Listed are 8 crystals that contain lutetium with their mean nearest-neighbour distance, band gap and density, all computed at the SCAN level in GPAW.

```
crystal    structure  mean nearest-neighbour distance (Å)  band gap (eV)  density (g/cm³)
LiLu2Pt      Heusler                               2.9362            0.0           11.759
LuZrHf2         Pmm2                               3.1412            0.0           11.171
LuAl2    cubic Laves                               2.8719            0.0            6.711
LuAu       CsCl type                               3.0021            0.0           14.827
LuGa3     Cu3Au type                               2.9280            0.0            8.985
LuNbO4         P-4m2                               2.0607            1.9            8.291
LuGaO3            Cm                               1.8966            3.0            5.936
Lu2O3          P-3m1                               2.2116            4.4           10.509
```

The mean nearest-neighbour distance is largest for LuZrHf2 and smallest for LuGaO3, at 3.1412 Å and 1.8966 Å. Where the density is higher, the mean nearest-neighbour distance is mostly larger as well. Against this, LiLu2Pt has a higher density than LuZrHf2 (11.759 g/cm³ against 11.171 g/cm³) but a smaller mean nearest-neighbour distance (2.9362 Å against 3.1412 Å).